For 9 crystals that contain nickel, minimum optical phonon frequency and Debye temperature were calculated with SevenNet-0 in SevenNet and are given in the table. The mean atomic mass needed no calculation beyond the formula.

```
crystal     structure  mean atomic mass (u)  min. optical phonon at Γ (cm⁻¹)  elastic Debye temperature (K)
NiPdB          Pmn2_1                    59                               87                          231.6
NiPd             Pmmn                    83                               91                          301.6
NiPtSiGe       Pmn2_1                    89                               52                          224.7
CoNiPt           P3m1                   104                               84                          339.1
CoNi2PtSi4     P2_1/m                    60                               53                          349.7
NbNi6Mo         P-6m2                    68                               88                          360.7
Al3CoNiRu        P4mm                    50                              102                          429.2
NiCu4AgSn2         Pm                    82                               44                          217.0
NiRuGe2          P2_1                    76                               73                          174.3
```

Where the Debye temperature was higher, the minimum optical phonon frequency was mostly higher too. CoNi2PtSi4 and NiPdB did not fit the tendency. CoNi2PtSi4 had the higher Debye temperature, 349.7 K against 231.6 K, and still the lower minimum optical phonon frequency, 53 cm⁻¹ against 87 cm⁻¹. Crystals that contain platinum, 3 in all, averaged 63 cm⁻¹ in minimum optical phonon frequency, against 81 cm⁻¹ for the remaining ones. In minimum optical phonon frequency, the table spanned 44 cm⁻¹ (NiCu4AgSn2) to 102 cm⁻¹ (Al3CoNiRu).